This table covers 15 crystals of space group I4mm. For each it gives formation energy, mean nearest-neighbour distance and density of states near the Fermi level, as calculated with PBEsol using the unnamed plane-wave code.

```
crystal,formation energy (eV/atom),mean nearest-neighbour distance (Å),DOS within 0.2 eV of the Fermi level (states/eV per atom)
BaAuSi2Ge,-0.4693,2.699,0.2
SrAgGe3,-0.3395,2.742,0.3
SnPbTeO2,-0.9139,2.421,0.3
VWO5,-2.1329,1.811,0.3
ZrTi3CrN5,-1.5939,2.056,0.4
SrMgOsO4,-1.7820,1.989,0.4
CaIrSi3,-0.6837,2.494,0.4
GePbTeO2,-0.7346,2.348,0.4
TiTaVC3,-0.7059,2.087,0.4
SrCaRuO4,-2.1783,2.058,0.4
HfTi2N2O,-2.0692,2.092,0.5
ZrTi2N2O,-2.0663,2.102,0.5
InSnBi,0.0303,3.285,0.5
LaNi2SiBi,-0.5991,2.510,0.6
LaNi2SiPb,-0.5113,2.505,0.8
```

Of these crystals, InSnBi has the highest formation energy, at 0.0303 eV/atom. SrCaRuO4 has the lowest formation energy, at -2.1783 eV/atom. The mean nearest-neighbour distance and the formation energy tend to go together. A larger mean nearest-neighbour distance usually comes with a higher formation energy. An exception is HfTi2N2O. It has a larger mean nearest-neighbour distance than ZrTi3CrN5 (2.092 Å and 2.056 Å), yet a lower formation energy (-2.0692 eV/atom and -1.5939 eV/atom).